GPAW was used with PBEsol to calculate the gap between filled and empty levels and maximum atomic spin moment of the 10 point defects in crystals that contain nitrogen tabulated below. Geometry relaxation was done separately with r2SCAN, and the resulting structures were used as they stood.

| crystal | crystal structure | defect | gap between filled and empty levels (eV) | max. spin moment of an atom (μB) |
|---|---|---|---|---|
| ScAlN2 | Cm | Ti-doped, cell of 24 atoms | 0.12 | 0.41 |
| Ta3NbN4O4 | Cm | 25% C | 0.00 | 0.18 |
| Ge2SnN4 | Cc | 25% Fe | 0.00 | 3.11 |
| Si5GeN8 | Pm | 12.5% C | 0.04 | 0.23 |
| BeSiN2 | Pna2_1 | Bi-doped, cell of 64 atoms | 0.32 | 0.12 |
| Si3Ge3N8 | C2 | N vacancy (site 3 of 4), cell of 27 atoms | 0.16 | 0.19 |
| Ti2N2O | Cc | 25% C | 0.00 | 0.17 |
| Si2Ge3SnN8 | Pm | 6.25% C | 0.28 | 0.23 |
| Al3Ga2In3N8 | Pm | 6.25% C | 0.00 | 0.18 |
| Al3Ga5N8 | P3m1 | Ga vacancy (site 5 of 5), cell of 47 atoms | 0.19 | 0.28 |

Sorting by maximum atomic spin moment does not bring the values of gap between filled and empty levels into any recognisable order. The mean gap between filled and empty levels is 0.20 eV for the 4 crystals that contain silicon and 0.05 eV for those that do not.